### Results for crystals that contain thallium: density and volume per atom

I ran LDA calculations in VASP for 7 crystals that contain thallium, and the table gives the resulting density and volume per atom.

```
crystal             structure  density (g/cm³)  volume per atom (Å³)
TlNiF3       cubic perovskite             8.42                  12.6
TlF                 rock salt             9.40                  19.7
GaTl                rock salt             9.62                  23.7
TlAgS2                  P-4m2             6.49                  24.1
YTl                 CsCl type             9.55                  25.5
Ba2V3Tl5O12             P-42m             4.82                  25.7
YTl                 rock salt             8.54                  28.5
```

Within this table, knowing the density of a crystal tells one little about its volume per atom. Dividing the mean atomic mass (in u) by the volume per atom (in Å³) and multiplying by 1.6605 gives the density in g/cm³.